The following table holds 10 point defects in crystals that contain strontium together with their gap between filled and empty levels and distance to the site's neighbours, all calculated by me with HISS in the unnamed plane-wave code.

| crystal | crystal structure | defect | gap between filled and empty levels (eV) | mean distance to neighbours (Å) |
|---|---|---|---|---|
| SrSnO3 | Imma | 4.17% S | 4.0 | 2.35 |
| Sr2TiO4 | I4/mmm | 2.78% Se | 3.6 | 2.52 |
| SrAgBiSe3 | P2_1/m | Sn-doped, cell of 24 atoms | 0.4 | 2.88 |
| SrTiO3 | I4/mcm | Y-doped, cell of 40 atoms | 0.0 | 2.66 |
| SrZrO3 | Pnma | 4.17% P | 2.2 | 2.46 |
| SrTa2O6 | P4/mmm | Nb-doped, cell of 36 atoms | 4.3 | 1.97 |
| Sr3V2O8 | R-3m | S-doped, cell of 52 atoms | 5.1 | 2.14 |
| SrWO4 | I4_1/a | Lu-doped, cell of 24 atoms | 1.8 | 2.38 |
| SrO2 | Cmcm | 6.25% Ba | 5.4 | 2.63 |
| SrZrTeO6 | P312 | Ti-doped, cell of 54 atoms | 5.6 | 1.96 |

In most cases, the crystal with the larger gap between filled and empty levels has the smaller distance to the site's neighbours. One counterexample is SrO2 with 6.25% Ba compared with SrSnO3 with 4.17% S. Its gap between filled and empty levels is larger (5.4 eV versus 4.0 eV), while its distance to the site's neighbours is larger (2.63 Å versus 2.35 Å). Among these crystals, the distance to the site's neighbours of Sn-doped SrAgBiSe3 is largest, at 2.88 Å, while that of Ti-doped SrZrTeO6 is smallest, at 1.96 Å.